# Computed maximum shift of a host atom, density of states near the Fermi level and defect formation energy for point defects in crystals that contain selenium

Here are 10 point defects in crystals that contain selenium, each with its maximum shift of a host atom, density of states near the Fermi level and defect formation energy. The numbers come from calculations with rVV10, run in the unnamed code.

```
crystal     crystal structure                                                   defect  max. shift of a host atom (Å)  DOS within 0.4 eV of the Fermi level (states/eV per atom)  defect formation energy (eV)
WMo3Te6Se2                  –  W-on-Te antisite (site 3 of 6), sheet, cell of 24 atoms                          0.453                                                      0.377                          3.74
Ta2Sn3Se10               C2/m                             Ta vacancy, cell of 29 atoms                          0.437                                                      0.356                          3.26
MoSnSe2S2                P3m1         S-on-Mo antisite (site 1 of 2), cell of 36 atoms                          0.394                                                      0.366                          3.95
TaWSeS3                  P3m1         S-on-Ta antisite (next to 6 S), cell of 36 atoms                          0.328                                                      0.282                          5.05
TiSe2                  P6_3mc                        Cu interstitial, cell of 25 atoms                          0.188                                                      0.476                          0.24
TaWSe2S2                 P3m1                             Ta vacancy, cell of 23 atoms                          0.158                                                      0.284                          3.72
Pt5Te2Se8               P-3m1               Se vacancy (site 4 of 4), cell of 44 atoms                          0.135                                                      0.372                          1.73
W2Mo2Te7Se                 Pm               Te vacancy (site 5 of 7), cell of 23 atoms                          0.120                                                      0.420                          2.53
PdSe2                    Pa-3                             Pd vacancy, cell of 23 atoms                          0.070                                                      0.592                          0.06
Zr2TiSe4S2               P3m1               Se vacancy (site 2 of 4), cell of 35 atoms                          0.065                                                      0.461                          3.28
```

The density of states near the Fermi level and the defect formation energy mostly pull in opposite directions. A higher density of states near the Fermi level usually comes with a lower defect formation energy. Compare the W-on-Te antisite in WMo3Te6Se2 with the Ta vacancy in Ta2Sn3Se10. The density of states near the Fermi level is 0.377 states/eV per atom for the W-on-Te antisite in WMo3Te6Se2 and 0.356 states/eV per atom for the Ta vacancy in Ta2Sn3Se10. The defect formation energy is 3.74 eV for the W-on-Te antisite in WMo3Te6Se2 and 3.26 eV for the Ta vacancy in Ta2Sn3Se10. So the W-on-Te antisite in WMo3Te6Se2 has the higher density of states near the Fermi level but the higher defect formation energy. At the top of the defect formation energy scale sits the S-on-Ta antisite in TaWSeS3, with 5.05 eV. At the bottom sits the Pd vacancy in PdSe2, with 0.06 eV. Take the W-on-Te antisite in WMo3Te6Se2 and the Se vacancy in Pt5Te2Se8. Their density of states near the Fermi level is almost equal, at 0.377 states/eV per atom and 0.372 states/eV per atom. Yet the defect formation energy is 3.74 eV for one and 1.73 eV for the other. Split the table in two. The 4 crystals that contain sulfur average 4.00 eV in defect formation energy, and the remaining ones average 1.93 eV.

Each defect is neutral. Its energy counts atoms as exchanged with the pure elements.